Below are the mean nearest-neighbour distance and layer spacing of 15 sheets that contain selenium. All values were calculated with PET-OMat-S+D3(BJ) in UPET 0.3.1.

```
crystal                             form  mean nearest-neighbour distance (Å)  layer spacing (Å)
InSbTeSe2           parallel, Te over In                                2.845              9.659
HfSe2      parallel, Se over a deeper Se                                2.670              6.093
ScSbTeSe2                       2 layers                                2.803              9.581
ZrHfSe4                         3 layers                                2.672              6.057
Sb2Se3                          3 layers                                2.682              5.925
MoSe2                           4 layers                                2.526              6.385
ScInSe3                         2 layers                                2.592              9.560
Y2Se3                           3 layers                                2.792              9.480
W2SeS3                          2 layers                                2.427              6.283
MoSeS                           5 layers                                2.443              6.245
SnSeS            turned 180°, Se over Se                                2.642              5.978
HfSeS            turned 180°, Se over Hf                                2.583              6.020
WMoSe2S2                        2 layers                                2.443              6.309
As4Se3S3                        2 layers                                2.427              6.525
SnSe2                           5 layers                                2.732              6.020
```

We saw no clear link between the layer spacing and the mean nearest-neighbour distance of these crystals.